14 films that contain gallium with their electron affinity, ionisation energy and band gap, calculated with PBE0@PBE in GPAW 26.7.0. Geometries come from a relaxation with r2SCAN.

| crystal | crystal structure | film | electron affinity (eV) | ionisation energy (eV) | band gap (eV) |
|---|---|---|---|---|---|
| AgGaS2(110) | I-42d | 4.1 Å | 3.1 | 7.53 | 4.41 |
| GaN(110) | zinc blende | 9.5 Å | 3.5 | 6.93 | 3.44 |
| Al2GaInN4(010) | Cm | 8.1 Å | 3.3 | 6.68 | 3.38 |
| GaInP2(11-20) | R3m | 4.0 Å | 3.0 | 6.32 | 3.31 |
| GaAs(11-20) | wurtzite | 4.1 Å | 3.1 | 6.29 | 3.21 |
| GaB2As3(100) | Imm2 | 3.6 Å | 3.2 | 6.07 | 2.92 |
| AlGaInAs3(010) | Imm2 | 4.1 Å | 3.2 | 5.99 | 2.82 |
| Ga3AlAs4(11-20) | P3m1 | 10.0 Å | 3.3 | 5.91 | 2.59 |
| Ga2SeS(100) | Pmn2_1 | 9.3 Å | 3.5 | 6.00 | 2.52 |
| AlGaIn4N6(010) | Cm | 10.2 Å | 4.0 | 6.31 | 2.34 |
| Al2GaInSbAs3(010) | Cm | 10.4 Å | 3.7 | 5.72 | 2.04 |
| Al2GaSb2As(010) | Imm2 | 19.1 Å | 3.7 | 5.49 | 1.77 |
| Al2GaAs3(11-20) | P3m1 | 6.0 Å | 4.4 | 6.05 | 1.65 |
| Ga3As2P(100) | I-4m2 | 6.0 Å | 4.2 | 5.88 | 1.63 |

On the whole, the higher the ionisation energy, the larger the band gap. For AlGaIn4N6(010) the ionisation energy is higher than for AlGaInAs3(010) (6.31 eV, 5.99 eV), but the band gap is smaller (2.34 eV, 2.82 eV).

For AlGaInAs3(010) and Al2GaAs3(11-20), ionisation energy is nearly equal at 5.99 eV and 6.05 eV, yet band gap is 2.82 eV and 1.65 eV. Crystals that contain arsenic (8 of them) average 2.33 eV in band gap, against 3.23 eV for the others. Band gap is largest for AgGaS2(110) (4.41 eV) and smallest for Ga3As2P(100) (1.63 eV).